Calculated surface energy and mean nearest-neighbour distance across films that contain iron

Calculations with EAM in LAMMPS supplied the surface energy and mean nearest-neighbour distance shown here for 12 films that contain iron.

\begin{tabular}{lrrrr}
\hline
crystal & crystal structure & film & surface energy (J/m²) & mean nearest-neighbour distance (Å) \\
\hline
Fe3Ni2(110) & I4/mmm & 7.1 Å & 1.7 & 2.4949 \\
FeNi(101) & P4/mmm & 10.3 Å & 1.5 & 2.4912 \\
FeMo(010) & Cmme & 8.3 Å & 1.7 & 2.5473 \\
Fe3Co2Ni(110) & P4/mmm & 8.0 Å & 1.7 & 2.4338 \\
FeNiPt(11-20) & P3m1 & 4.0 Å & 2.5 & 2.4998 \\
FeCo2Ni(100) & I-4m2 & 3.5 Å & 2.0 & 2.4785 \\
FeMo2(11-20) & CdI2 type & 10.9 Å & 2.0 & 2.6052 \\
FeNi4Pd2(100) & C2/m & 12.7 Å & 1.8 & 2.5078 \\
FePd3(111) & Cu3Au type & 4.5 Å & 1.6 & 2.6447 \\
FeCoPd(100) & I4mm & 4.2 Å & 1.9 & 2.4678 \\
FeCo2(001) & Cmcm & 6.1 Å & 1.8 & 2.4848 \\
Fe5Ni4Pt(110) & Pmmm & 4.2 Å & 1.8 & 2.4782 \\
\hline
\end{tabular}

In this set, knowing the surface energy of a crystal says little about its mean nearest-neighbour distance. Values of mean nearest-neighbour distance range from 2.4338 Å for Fe3Co2Ni(110) up to 2.6447 Å for FePd3(111).